# Maximum atomic spin moment and distance to the site's neighbours for a set of point defects in crystals that contain nickel

Below are the maximum atomic spin moment and distance to the site's neighbours of 7 point defects in crystals that contain nickel. The values are results of PBE calculations carried out with VASP.

```
crystal	crystal structure	defect	max. spin moment of an atom (μB)	mean distance to neighbours (Å)
FeNiPdPt	Pmmm	25% Ge	3.182	2.73
ZrNi5	F-43m	V-doped, cell of 24 atoms	0.012	2.73
Ni7Pt	Fm-3m	3.57% Au	0.763	2.63
CoNiCu	P3m1	25% Fe	2.722	2.52
Ni	I4/mmm	3.7% Zn, +1.5% biaxial strain in the (001) plane	0.661	2.52
Ni2SiO4	spinel	In-doped, cell of 28 atoms	1.563	2.17
InNi2SbO6	R3	12.5% Zn	1.579	2.15
```

Comparing the distance to the site's neighbours with the maximum atomic spin moment for these crystals gives no clear relation.